# Outward shift of the neighbours, maximum shift of a host atom and defect formation energy for a set of point defects in crystals that contain gallium

Calculations with PET-OMat-S, performed in UPET, provide the outward shift of the neighbours, maximum shift of a host atom and defect formation energy of the 9 point defects in crystals that contain gallium gathered in the following table.

| crystal | crystal structure | defect | mean outward shift of neighbours (Å) | max. shift of a host atom (Å) | defect formation energy (eV) |
|---|---|---|---|---|---|
| ScAl3Ga2N6 | Cm | Sc-on-Ga antisite (site 1 of 2), cell of 36 atoms | 0.088 | 0.12 | -2.09 |
| LaMgGa | P-62m | Ga vacancy (next to 6 La and 3 Mg), cell of 26 atoms | 0.036 | 0.07 | 1.95 |
| Al5GaIn2N8 | P3m1 | N vacancy (site 7 of 8), cell of 47 atoms | 0.018 | 0.05 | 4.56 |
| GaIn4Sb5 | I-4 | In-on-Sb antisite (next to 4 In), cell of 30 atoms | -0.014 | 0.04 | 1.25 |
| GaMo6Sb | Pm-3 | Sb vacancy, cell of 31 atoms | -0.090 | 0.09 | 2.12 |
| Al3GaIn4Se12 | R3 | In vacancy (site 3 of 4), cell of 39 atoms | -0.130 | 0.39 | 3.18 |
| AlGaInSb3 | P3m1 | Sb vacancy (next to 1 Al and 3 In), cell of 23 atoms | -0.283 | 0.48 | 1.99 |
| GaS | – | Ga vacancy, sheet, cell of 35 atoms | -0.303 | 1.23 | 1.04 |
| AlGaIn3Sb5 | R3m | In vacancy (site 1 of 3), cell of 39 atoms | -0.411 | 0.49 | 1.85 |

- In most cases, a crystal with a larger maximum shift of a host atom than another has a smaller outward shift of the neighbours.
- An example of an exception is provided by the Sc-on-Ga antisite in ScAl3Ga2N6 and the In-on-Sb antisite in GaIn4Sb5. The maximum shift of a host atom is larger for the Sc-on-Ga antisite in ScAl3Ga2N6 (0.12 Å) than for the In-on-Sb antisite in GaIn4Sb5 (0.04 Å), but the outward shift of the neighbours is larger for the Sc-on-Ga antisite in ScAl3Ga2N6, at 0.088 Å against -0.014 Å.
- The largest maximum shift of a host atom in the table belongs to the Ga vacancy in GaS (1.23 Å), and the smallest to the In-on-Sb antisite in GaIn4Sb5 (0.04 Å).

All defects are taken to be neutral, with energies given for exchange of atoms with the pure elements.